## Calculated minimum direct gap, ionisation energy and electron affinity of films that contain indium

In this round I calculated minimum direct gap, ionisation energy and electron affinity for 9 films that contain indium using VASP 6.6.1 with r2SCAN+rVV10, and I list the values here. The crystal structures used here had already been relaxed with PBEsol before I ran these calculations.

| crystal | crystal structure | film | minimum direct gap (eV) | ionisation energy (eV) | electron affinity (eV) |
|---|---|---|---|---|---|
| GaInSe2(100) | Pmn2_1 | 9.9 Å | 1.2 | 5.77 | 4.6 |
| AlGaInP3(010) | Imm2 | 4.0 Å | 2.0 | 5.74 | 3.7 |
| In2SbP(11-20) | P3m1 | 8.7 Å | 1.4 | 5.17 | 3.8 |
| GaInSb2(11-20) | P3m1 | 6.7 Å | 1.1 | 5.11 | 4.5 |
| AlIn2Sb2As(11-20) | P3m1 | 11.1 Å | 1.0 | 5.01 | 4.1 |
| CsInSe3(100) | P2_1/c | 8.0 Å | 2.2 | 4.93 | 2.7 |
| In5P3N2(110) | – | 10 Å, N at the surface | 0.2 | 4.91 | 4.7 |
| InSb(110) | zinc blende | 11.5 Å | 0.9 | 4.73 | 3.9 |
| In5Sb2P3(110) | – | 10 Å, Sb at the surface | 0.8 | 4.45 | 4.0 |

- Of the crystals in the table, GaInSe2(100) has the highest ionisation energy (5.77 eV) and In5Sb2P3(110) the lowest ionisation energy (4.45 eV).
- On the whole, a higher ionisation energy is mostly found in the crystals whose minimum direct gap is larger.
- I note an exception in CsInSe3(100) compared with GaInSe2(100): its minimum direct gap is larger (2.2 eV versus 1.2 eV), while its ionisation energy is lower (4.93 eV versus 5.77 eV).
- Among the crystals that contain gallium, 3 in all, the ionisation energy averages 5.54 eV, against 4.87 eV for the others.